## Table of surface energy and density of states near the Fermi level for films that contain zirconium

The table below collects the surface energy and density of states near the Fermi level for 10 films that contain zirconium. Every value comes from a PBEsol calculation carried out in FLEUR.

| crystal | crystal structure | film | surface energy (J/m²) | DOS within 0.2 eV of the Fermi level (states/eV per atom) |
|---|---|---|---|---|
| Zr3Cu2Rh(100) | Cmmm | 6.8 Å | 1.83 | 1.3 |
| Zr2Si(101) | I4/mcm | 8.2 Å | 2.20 | 0.9 |
| Zr2AlN3(001) | I4/mmm | 6.7 Å | 1.89 | 0.3 |
| ZrTi(10-10) | P-3m1 | 10.5 Å | 1.88 | 1.5 |
| ZrTiN2(010) | Pmmn | 8.8 Å | 1.52 | 0.4 |
| ZrCuSiP(100) | P4/nmm | 7.1 Å | 2.01 | 0.5 |
| ZrN(001) | rock salt | 18.2 Å | 1.58 | 0.3 |
| ZrSi(010) | Cmcm | 9.9 Å | 2.25 | 0.9 |
| ZrHfC2(110) | P4/mmm | 7.0 Å | 1.92 | 0.2 |
| ZrHf(10-10) | R-3m | 3.6 Å | 1.77 | 1.7 |

In this table, the density of states near the Fermi level and the surface energy show no clear relation to each other. The mean density of states near the Fermi level is 0.3 states/eV per atom among the 3 crystals that contain nitrogen and 1.0 states/eV per atom among the rest.